Listed are 12 crystals that contain oxygen with their degree of spin polarisation near the Fermi level, maximum atomic spin moment and density of states near the Fermi level, as calculated with LDA in CP2K 2026.2. The calculations use structures relaxed with r2SCAN.

| crystal | structure | degree of spin polarisation (%) | max. spin moment of an atom (μB) | DOS within 0.2 eV of the Fermi level (states/eV per atom) |
|---|---|---|---|---|
| RbV2SbO6 | I-42m | 1 | 0.27 | 0.439 |
| GaInCuO4 | R3m | 95 | 0.60 | 0.268 |
| ZnCuSn2O6 | R3 | 100 | 0.60 | 0.442 |
| Y3TiO6 | P-62m | 66 | 0.64 | 0.474 |
| Sc2TiInO6 | R3 | 82 | 0.80 | 0.451 |
| LaSc2TiO6 | R3 | 99 | 0.85 | 0.543 |
| VO2 | P4_2/mnm | 83 | 1.10 | 0.535 |
| VO2 | rutile | 84 | 1.11 | 0.530 |
| LaFeO3 | R-3c | 50 | 3.49 | 0.475 |
| LaFe2BiO6 | R3 | 49 | 3.67 | 0.574 |
| Y3MnO6 | P-62m | 100 | 3.72 | 0.483 |
| FeHO2 | Cmcm | 29 | 3.94 | 0.660 |

No clear link between the density of states near the Fermi level and the degree of spin polarisation near the Fermi level appears here. Averaged over the 3 crystals that contain iron, the degree of spin polarisation near the Fermi level is 43 %. For the rest it is 79 %.